This section reports calculated values of the elastic constant C11, elastic constant C12 and volume per atom for 14 crystals of four elements. All calculations were carried out in SIESTA 5.4.2 at the vdW-DF-C09 level.

| crystal | C11 (GPa) | C12 (GPa) | volume per atom (Å³) |
|---|---|---|---|
| MnAlCoSi (F-43m) | 351.42 | 147.82 | 11.1 |
| ScAlIn2O6 (R3) | 313.26 | 161.00 | 11.5 |
| Li2SbPO6 (R-3) | 307.08 | 53.08 | 9.1 |
| HfCdMoO6 (P312) | 282.63 | 158.46 | 12.6 |
| Li2VSbO6 (R-3) | 276.65 | 60.18 | 9.9 |
| Ba2CaMoO6 (I4/m) | 205.14 | 84.36 | 14.6 |
| Ba2LaSbO6 (R-3) | 171.23 | 135.94 | 16.2 |
| InBSbP (R3m) | 135.73 | 39.01 | 22.1 |
| CdPbSeS (R3m) | 86.87 | 51.59 | 24.3 |
| BaCd2TeC (P3m1) | 80.53 | 39.45 | 25.2 |
| GaSbTe2Se (R3m) | 68.34 | 49.69 | 27.6 |
| In3AgSb2Te2 (P-4m2) | 67.32 | 25.81 | 34.7 |
| Li2ZnSnS4 (I-42m) | 65.92 | 48.57 | 21.1 |
| NaSr2SiI (P4mm) | 46.01 | 18.03 | 40.1 |

The elastic constant C12 ranges from 18.03 GPa for NaSr2SiI to 161.00 GPa for ScAlIn2O6. In general, the elastic constant C12 is higher where the elastic constant C11 is higher. The trend does not hold for all pairs. The elastic constant C11 of Li2SbPO6 is higher than that of Ba2LaSbO6 (307.08 GPa against 171.23 GPa), but its elastic constant C12 is lower (53.08 GPa against 135.94 GPa).